Distance to the site's neighbours and substitution energy across germanium-doped crystals

For 11 germanium-doped crystals, distance to the site's neighbours and substitution energy were calculated with PET-OMAD-S using UPET. The results are tabulated below.

```
crystal	crystal structure	defect	mean distance to neighbours (Å)	substitution energy (eV)
Ta2GaC	P6_3/mmc	Ge-doped, cell of 32 atoms	2.3803	4.349
CuInS2	I-42d	Ge-doped, cell of 32 atoms	2.6097	1.772
AlCuTe2	I-42d	Ge-doped, cell of 32 atoms	2.7401	1.335
SnTe	rock salt	Ge-doped, cell of 32 atoms	2.9311	1.269
In4CdSb4S	R3m	Ge-doped, cell of 30 atoms	2.6003	0.878
W2MoSi6	Fmmm	Ge-doped, cell of 27 atoms	2.6357	0.665
V3Si	Pm-3n	Ge-doped, cell of 32 atoms	2.6242	0.547
Al	P6_3/mmc	Ge-doped, +2% biaxial strain in the (0001) plane, cell of 36 atoms	2.8790	0.296
Ag	hcp	Ge-doped, cell of 36 atoms	2.8647	0.286
ScPd6Sb	P4/mmm	Ge-doped, cell of 32 atoms	2.7626	0.164
Li6Tl5Cd	P3m1	Ge-doped, cell of 36 atoms	3.0669	0.002
```

Crystals with a larger distance to the site's neighbours mostly have a lower substitution energy. Ge-doped SnTe departs from this. Its distance to the site's neighbours is larger than that of Ge-doped V3Si (2.9311 Å against 2.6242 Å), yet its substitution energy is higher (1.269 eV against 0.547 eV). Ge-doped Li6Tl5Cd has the largest distance to the site's neighbours in the table, 3.0669 Å. The smallest distance to the site's neighbours, 2.3803 Å, belongs to Ge-doped Ta2GaC. Energies are given for neutral defects, referenced to the pure elements as the source and sink of atoms.